Films with (11-20) faces: calculated minimum direct gap, ionisation energy and electron affinity

This table collects calculated minimum direct gap, ionisation energy and electron affinity for 13 films with (11-20) faces, obtained with SCAN in VASP. A prior relaxation with PBEsol provided the crystal structures for these calculations.

```
crystal	crystal structure	film	minimum direct gap (eV)	ionisation energy (eV)	electron affinity (eV)
GaInN2(11-20)	–	8 Å, In at the surface	1.01	5.63	4.6
GeTe(11-20)	R3m	10.4 Å	0.61	4.84	4.3
Mg2AsI(11-20)	P3m1	6.2 Å	1.29	4.99	3.8
Mg2AsCl(11-20)	R3m	4.4 Å	2.26	5.56	3.5
GaInAs2(11-20)	R3m	8.3 Å	1.25	5.13	3.9
AlGaInSb3(11-20)	P3m1	8.9 Å	1.16	4.81	4.0
LiInAsCl(11-20)	R3m	6.3 Å	1.33	5.25	3.9
AlIn2AsP2(11-20)	P3m1	8.2 Å	1.76	5.48	4.0
Al2SbP(11-20)	R3m	8.2 Å	1.40	5.35	4.3
CdTe(11-20)	wurtzite	9.2 Å	1.96	5.61	3.6
AlGa3AsP3(11-20)	R3m	3.9 Å	2.29	5.81	3.7
GaAlN2(11-20)	P3m1	9.4 Å	2.70	6.06	3.4
BeO(11-20)	wurtzite	10.8 Å	6.82	7.74	0.9
```

As a tendency, the ionisation energy grows with the minimum direct gap across these crystals. LiInAsCl(11-20) has a larger minimum direct gap than GaInN2(11-20) (1.33 eV against 1.01 eV), yet its ionisation energy is lower: 5.25 eV against 5.63 eV. The highest ionisation energy in the table belongs to BeO(11-20) (7.74 eV), the lowest to AlGaInSb3(11-20) (4.81 eV).